For 16 crystals with the cubic perovskite structure, the band gaps were calculated with WC using FLEUR, and the results are collected below. Before these calculations, all structures had been relaxed with PBEsol. Unlike the other columns, the mean atomic mass is not computed but simply read off from the formula.

| crystal | band gap (eV) | mean atomic mass (u) |
|---|---|---|
| LiPbH3 | 0.00 | 43 |
| LiSrH3 | 1.66 | 20 |
| KPbCl3 | 1.83 | 71 |
| LiCdCl3 | 1.76 | 45 |
| LaNiO3 | 0.00 | 49 |
| SrTiO3 | 1.84 | 37 |
| RbGeBr3 | 0.25 | 80 |
| KTaO3 | 2.14 | 54 |
| HfGeO3 | 1.46 | 60 |
| SrHfO3 | 3.74 | 63 |
| SrNbO3 | 0.00 | 46 |
| CsCdCl3 | 1.66 | 70 |
| CaSnO3 | 1.66 | 41 |
| RbSnF3 | 1.51 | 52 |
| SrZrO3 | 3.31 | 45 |
| RbZnH3 | 0.00 | 31 |

In this table, the mean atomic mass and the band gap show no clear relation. For the 3 crystals that contain hydrogen, the mean band gap is 0.55 eV, while the other crystals average 1.63 eV.